### Crystals of space group Pna2_1 that contain nitrogen: lattice parameter c, lattice parameter b and minimum direct gap

For 10 crystals of space group Pna2_1 that contain nitrogen, the lattice parameter c, lattice parameter b and minimum direct gap were calculated with PBEsol, using VASP, and the results are collected in the table.

<table>
<tr><th>crystal</th><th>c (Å)</th><th>b (Å)</th><th>minimum direct gap (eV)</th></tr>
<tr><td>ScInN2</td><td>5.4857</td><td>7.05</td><td>2.2</td></tr>
<tr><td>ZnSnN2</td><td>5.4708</td><td>6.72</td><td>0.1</td></tr>
<tr><td>GaInN2</td><td>5.4428</td><td>6.73</td><td>0.6</td></tr>
<tr><td>InAlN2</td><td>5.3632</td><td>6.64</td><td>1.6</td></tr>
<tr><td>GaAlN2</td><td>5.0963</td><td>6.29</td><td>3.0</td></tr>
<tr><td>MnSiN2</td><td>5.0800</td><td>6.34</td><td>1.4</td></tr>
<tr><td>ZnSiN2</td><td>5.0293</td><td>6.24</td><td>3.6</td></tr>
<tr><td>ScAlN2</td><td>4.8279</td><td>6.84</td><td>2.7</td></tr>
<tr><td>BeSiN2</td><td>4.6758</td><td>5.74</td><td>5.1</td></tr>
<tr><td>CdN2</td><td>3.8237</td><td>4.48</td><td>0.8</td></tr>
</table>

No crystal here exceeds ScInN2 in lattice parameter b, which reaches 7.05 Å, and none falls below CdN2, which comes to 4.48 Å. Crystals with a larger lattice parameter b tend to have a larger lattice parameter c as well. The tendency does not hold for ScAlN2 compared with InAlN2. With 6.84 Å its lattice parameter b is larger than the 6.64 Å of InAlN2, while its lattice parameter c of 4.8279 Å is smaller than 5.3632 Å. Splitting the table into the 3 crystals that contain indium and the rest gives mean lattice parameter b values of 6.81 Å and 6.09 Å.